### A computational survey of shear modulus, minimum direct gap, lattice parameter a and bulk modulus in crystals with the wurtzite structure

Using PW91 within GPAW 26.7.0, we calculated the shear modulus, minimum direct gap, lattice parameter a and bulk modulus of 6 crystals with the wurtzite structure. The results are collected in the table.

```
crystal  shear modulus (GPa)  minimum direct gap (eV)   a (Å)  bulk modulus (GPa)
BN                    384.92                      8.3  2.5515                 375
AlN                   121.11                      4.1  3.1323                 196
GaN                    99.51                      1.6  3.2512                 185
AlSb                   28.54                      1.0  4.3785                  50
CdTe                   13.50                      0.6  4.6543                  36
CdSe                   14.89                      0.5  4.3685                  46
```

Among the crystals considered, CdTe has the largest lattice parameter a (4.6543 Å), while BN has the smallest (2.5515 Å). A larger lattice parameter a is, for the most part, accompanied by a lower bulk modulus. One departure from the trend concerns AlSb and CdSe: the lattice parameter a of AlSb is larger (4.3785 Å versus 4.3685 Å), yet its bulk modulus (50 GPa) is higher than that of CdSe (46 GPa). Crystals that contain nitrogen, 3 in number, show a mean lattice parameter a of 2.9783 Å, whereas the others show a mean of 4.4671 Å.